# Comparing density of states near the Fermi level, transverse speed of sound, maximum zone-centre phonon frequency without LO shift and band gap across crystals of three elements

We use VASP 6.6.1 with r2SCAN to calculate the density of states near the Fermi level, transverse speed of sound, maximum zone-centre phonon frequency without LO shift and band gap of 7 crystals of three elements. The table shows the results.

```
crystal,structure,DOS within 0.2 eV of the Fermi level (states/eV per atom),transverse speed of sound (km/s),"max. phonon at Γ, no LO shift (cm⁻¹)",band gap (eV)
CuPtSb,half-Heusler,0.4,0.880,174.75,0.000
CsHgCl3,cubic perovskite,0.1,1.645,216.26,0.000
MoPbO3,cubic perovskite,0.4,2.407,567.42,0.000
In2SbAs,R3m,0.0,2.104,204.21,0.000
BaAlSi,P-6m2,0.5,3.253,416.63,0.000
HfTiN2,P4/mmm,0.4,4.305,564.79,0.000
CoPtO2,R-3m,0.1,3.163,732.63,0.000
```

At 4.305 km/s, the transverse speed of sound of HfTiN2 is the highest transverse speed of sound in the table. The lowest transverse speed of sound belongs to CuPtSb, with 0.880 km/s. Crystals with a higher transverse speed of sound tend to have a higher maximum zone-centre phonon frequency without LO shift as well. BaAlSi does not follow this trend. Its transverse speed of sound is higher than that of MoPbO3 (3.253 km/s against 2.407 km/s), but its maximum zone-centre phonon frequency without LO shift is lower (416.63 cm⁻¹ against 567.42 cm⁻¹). Likewise, HfTiN2 does not follow the tendency when we compare it with CoPtO2. Its transverse speed of sound is higher, 4.305 km/s against 3.163 km/s, but its maximum zone-centre phonon frequency without LO shift is lower, 564.79 cm⁻¹ against 732.63 cm⁻¹.